The table reports lattice parameter b and mean nearest-neighbour distance for 15 crystals of space group Ama2 that contain arsenic. These values were not measured but calculated, with r2SCAN in VASP 6.6.1.

```
crystal,b (Å),mean nearest-neighbour distance (Å)
MgGeSbAs,8.67,2.5392
MgZnSn2As4,8.42,2.5094
Zn2SnPbSb2As2,8.69,2.5697
CuAg2AsS4,7.87,2.2956
Zn2SiGeAs4,7.97,2.3773
ZnSiAs2,7.91,2.3600
Zn2GeSnAs4,8.15,2.4526
Zn2SiSnAs4,8.10,2.4098
Cd2SiSnAs4,8.50,2.4482
ZnBePb2As4,8.25,2.4065
ZnGeAs2,8.01,2.4227
MgGa2SiAs4,8.03,2.4012
Al2Ga2SbAs2P,8.13,2.4497
Zn2SnPbAs4,8.37,2.5133
ZnSnAs2,8.30,2.4932
```

The largest mean nearest-neighbour distance in the table is found for Zn2SnPbSb2As2 (2.5697 Å), and the smallest mean nearest-neighbour distance for CuAg2AsS4 (2.2956 Å). In most cases, the lattice parameter b is larger where the mean nearest-neighbour distance is larger. One deviation is seen for ZnSnAs2 compared with Cd2SiSnAs4: the mean nearest-neighbour distance is larger for ZnSnAs2 (2.4932 Å) than for Cd2SiSnAs4 (2.4482 Å), whereas the lattice parameter b of ZnSnAs2 (8.30 Å) is smaller than that of Cd2SiSnAs4 (8.50 Å). A further exception is given by ZnGeAs2 and ZnBePb2As4: ZnGeAs2 has the larger mean nearest-neighbour distance (2.4227 Å against 2.4065 Å), yet its lattice parameter b of 8.01 Å is smaller than that of ZnBePb2As4 (8.25 Å).